Calculated minimum direct gap and mean nearest-neighbour distance across crystals that contain oxygen

Using VASP with PBE+D3(BJ)+U, we calculated the minimum direct gap and mean nearest-neighbour distance of 6 crystals that contain oxygen, and the results are collected in the table. The mean atomic mass needs no calculation beyond the formula itself.

| crystal | structure | minimum direct gap (eV) | mean nearest-neighbour distance (Å) | mean atomic mass (u) |
|---|---|---|---|---|
| CdSnO2 | P4mm | 1.1 | 2.2161 | 66 |
| ZnSn3O4 | P4mm | 1.3 | 2.0749 | 61 |
| AlAuO2 | P6_3/mmc | 1.9 | 1.9731 | 64 |
| MgSnO2 | P4mm | 1.9 | 2.0536 | 44 |
| ZnSnO2 | P4mm | 1.9 | 2.0465 | 54 |
| AlCuO2 | P6_3/mmc | 3.4 | 1.8691 | 31 |

At 2.2161 Å, the mean nearest-neighbour distance of CdSnO2 is the largest listed. AlCuO2 sits at the other end with 1.8691 Å. Across the table, mean nearest-neighbour distance mostly falls as minimum direct gap increases, so a larger minimum direct gap tends to mean a smaller mean nearest-neighbour distance.